**Density, band gap and volume per atom across a set of crystals that contain chlorine**

For 11 crystals that contain chlorine I calculated the density, band gap and volume per atom with PBE+D3(BJ), using the unnamed plane-wave code. The results are in the table. The mean atomic mass was not a result of the calculations but followed from the formula.

| crystal | structure | mean atomic mass (u) | density (g/cm³) | band gap (eV) | volume per atom (Å³) |
|---|---|---|---|---|---|
| Hf2AlPd3Cl2 | I-4m2 | 96.77 | 8.1 | 0.000 | 19.78 |
| Y2Bi2SbCl | P3m1 | 125.50 | 6.7 | 0.000 | 31.09 |
| VClO | Pmmn | 34.13 | 3.5 | 0.000 | 16.15 |
| Mg2ZnCdCl8 | P-1 | 42.50 | 3.1 | 4.143 | 22.80 |
| LuYCl6 | C2 | 59.57 | 3.4 | 4.623 | 29.49 |
| Y2Bi2NCl | P3m1 | 107.54 | 7.4 | 0.000 | 24.08 |
| Li2TaNbP2Cl2 | P-6m2 | 52.57 | 5.3 | 0.000 | 16.33 |
| Sb2PI2Cl | Pmc2_1 | 93.96 | 5.2 | 0.475 | 29.77 |
| VBrCl | Cm | 55.43 | 4.1 | 1.237 | 22.25 |
| Y2Bi2PCl | P3m1 | 110.37 | 6.5 | 0.000 | 28.01 |
| Y2Bi2AsCl | P3m1 | 117.69 | 6.8 | 0.000 | 28.89 |

There was a general tendency for a larger band gap to go with a lower density. One exception was Sb2PI2Cl: its band gap was larger than that of VClO (0.475 eV against 0.000 eV), yet its density was higher (5.2 g/cm³ against 3.5 g/cm³). With only one element replaced by the next one down its group, the density showed no steady trend (Y2Bi2NCl 7.4 g/cm³, Y2Bi2PCl 6.5 g/cm³, Y2Bi2AsCl 6.8 g/cm³, Y2Bi2SbCl 6.7 g/cm³).

As is usual for PBE+D3(BJ), the calculated band gaps were likely smaller than measured ones.